This entry collects the outward shift of the neighbours and maximum shift of a host atom of 11 germanium vacancies. All values come from r2SCAN calculations run in VASP 6.6.1.

| crystal | crystal structure | defect | mean outward shift of neighbours (Å) | max. shift of a host atom (Å) |
|---|---|---|---|---|
| Si2GeSn | P-4m2 | Ge vacancy, cell of 31 atoms | -0.34 | 0.4 |
| SiGe7 | P-4m2 | Ge vacancy (site 3 of 4), cell of 31 atoms | -0.24 | 0.2 |
| Si5Ge3 | Amm2 | Ge vacancy (site 1 of 2), cell of 31 atoms | -0.23 | 0.3 |
| SiGe | C2/m | Ge vacancy (site 2 of 3), cell of 35 atoms | -0.22 | 0.3 |
| Si2Ge3C | P3m1 | Ge vacancy (next to 3 Ge and 1 Si), cell of 23 atoms | -0.19 | 0.2 |
| Ge7Sn5 | C2 | Ge vacancy (site 1 of 4), cell of 23 atoms | -0.09 | 0.9 |
| Nb3Ge | Pm-3n | Ge vacancy, cell of 31 atoms | 0.02 | 0.0 |
| Ge3SnSe3S | R3m | Ge vacancy (next to 3 S and 3 Se), cell of 31 atoms | 0.05 | 0.5 |
| Ge4SnTe4S | R3m | Ge vacancy (site 1 of 4), cell of 29 atoms | 0.05 | 0.2 |
| Ge3C | P6_3mc | Ge vacancy (next to 1 C), cell of 31 atoms | 0.12 | 0.5 |
| MgGeCS | Pmm2 | Ge vacancy, cell of 31 atoms | 0.33 | 0.3 |

At 0.33 Å, the outward shift of the neighbours of the Ge vacancy in MgGeCS is the largest listed, whereas that of the Ge vacancy in Si2GeSn, at -0.34 Å, is the smallest. The maximum shift of a host atom and the outward shift of the neighbours show no clear relation in this table. A mean outward shift of the neighbours of -0.24 Å is found for the 5 crystals that contain silicon, compared with 0.08 Å for all other entries.